Computed density and volume per atom for crystals of space group R-3 that contain oxygen

For this table we took 11 crystals of space group R-3 that contain oxygen and ran SevenNet-0 calculations in SevenNet to get their density and volume per atom. We did not compute the mean atomic mass. We just read it off the chemical formula.

| crystal | mean atomic mass (u) | density (g/cm³) | volume per atom (Å³) |
|---|---|---|---|
| AlGaO3 | 28.9 | 5.102 | 9.4 |
| WTeO6 | 50.9 | 6.601 | 12.8 |
| TiCoO3 | 31.0 | 4.855 | 10.6 |
| GePbB2O6 | 39.7 | 5.781 | 11.4 |
| ZrZnO3 | 40.9 | 5.600 | 12.1 |
| Li2TaNbO6 | 38.4 | 5.792 | 11.0 |
| TiZnO3 | 32.2 | 5.009 | 10.7 |
| Li8VO6 | 13.5 | 2.648 | 8.5 |
| Cu2IrOsO6 | 60.6 | 9.416 | 10.7 |
| YAlO3 | 32.8 | 4.692 | 11.6 |
| TaNbAg2O6 | 58.6 | 7.736 | 12.6 |

As a tendency rather than a strict rule, the crystals with the larger volumes per atom also had the higher mean atomic masses. One exception was YAlO3 against Cu2IrOsO6. YAlO3 had the larger volume per atom (11.6 Å³ against 10.7 Å³), yet its mean atomic mass was lower, 32.8 u against 60.6 u.